Crystals that contain rhenium compared by density and mean nearest-neighbour distance

Here are 17 crystals that contain rhenium with their density and mean nearest-neighbour distance. The values come from SevenNet-l3i5 calculations run in SevenNet. The mean atomic mass column comes straight from the formula, not from the calculations.

```
crystal,structure,density (g/cm³),mean nearest-neighbour distance (Å),mean atomic mass (u)
ReMoO6,P4mm,5.62,1.8552,47.3
ReSeO6,P6/mmm,5.29,1.8822,45.1
ReW3O12,Pmm2,6.79,1.9017,58.1
Sr2MgReO6,Fm-3m,6.30,2.1238,48.2
Mn3In2Re3C2,P4mm,11.95,2.1431,97.7
Ba2ZnReO6,Fm-3m,7.46,2.1626,62.2
Be4GaRe,F-43m,8.05,2.2380,48.7
Re3B,Cmcm,18.74,2.2382,142.4
ZrHfRe2Si2,P-62m,12.00,2.5892,116.4
Al2Re,CdI2 type,9.44,2.5939,80.1
Mn3In4Ni8Re,Pm-3m,9.54,2.6083,80.0
InNi2Re,Heusler,12.28,2.6385,104.6
RuRe,CsCl type,16.58,2.6539,143.6
Ru2Re,Cmcm,15.00,2.6822,129.5
ZrHf3V2Re6,P3m1,14.82,2.7225,153.8
ReW,Cmmm,19.63,2.7272,185.0
Zr2V2ReW,C2/m,10.40,2.7570,109.1
```

Going up in mean atomic mass, the mean nearest-neighbour distance mostly goes up as well: a higher mean atomic mass tends to come with a larger mean nearest-neighbour distance. A case that breaks the pattern is Re3B. Its mean atomic mass is higher than that of InNi2Re (142.4 u vs. 104.6 u), and still its mean nearest-neighbour distance is smaller, 2.2382 Å against 2.6385 Å for InNi2Re. Zr2V2ReW has the largest mean nearest-neighbour distance in the table (2.7570 Å), and ReMoO6 has the smallest mean nearest-neighbour distance (1.8552 Å).